Crystals of three elements: computed mean nearest-neighbour distance and formation energy

Below you will find mean nearest-neighbour distance and formation energy of 19 crystals of three elements. The numbers come from PBE calculations run in GPAW. Unlike the other columns, mean atomic mass follows from the chemical formula alone.

```
crystal,structure,mean atomic mass (u),mean nearest-neighbour distance (Å),formation energy (eV/atom)
CsNaAu2,P4/mmm,137.46,3.21,-0.26
KLaBr4,R-3m,82.94,3.10,-2.02
GeSn2Se3,P-3m1,91.16,2.94,-0.35
W3GePb5,Fmm2,184.46,2.83,0.86
YInP2,R-3m,66.42,2.79,-0.72
HgZnTe2,P3m1,130.29,2.75,-0.31
CuIrW2,Pmm2,155.86,2.72,0.02
WMoSi4,P4/nmm,65.36,2.61,-0.41
Al2CuPt,Cm,78.15,2.57,-0.57
AlGaSe3,R32,66.72,2.56,-0.59
KMo2S6,Fd-3m,47.04,2.54,-0.38
TiRuSi,Pnma,59.01,2.50,-0.79
LiZn3B,P6/mmm,42.78,2.33,0.23
TaVS5,Pm,56.03,2.33,-0.51
TiFe3O6,R3,31.14,1.94,-1.72
Ni2TeO6,P4_2/mnm,37.89,1.93,-0.81
Ag2PdH4,I4/mmm,46.60,1.86,0.18
V2Mn2O7,C2/m,29.43,1.81,-2.02
SiCO4,P321,17.35,1.49,-1.56
```

Sorting by mean atomic mass mostly sorts by mean nearest-neighbour distance as well: crystals with a higher mean atomic mass generally show a larger mean nearest-neighbour distance. Compare CuIrW2 with KLaBr4: CuIrW2 has the higher mean atomic mass, 155.86 u against 82.94 u, and still its mean nearest-neighbour distance is smaller, 2.72 Å against 3.10 Å. Likewise, W3GePb5 has a higher mean atomic mass than CsNaAu2 (184.46 u against 137.46 u), but a mean nearest-neighbour distance that is smaller (2.83 Å against 3.21 Å). For mean nearest-neighbour distance, the range runs from 1.49 Å for SiCO4 up to 3.21 Å for CsNaAu2.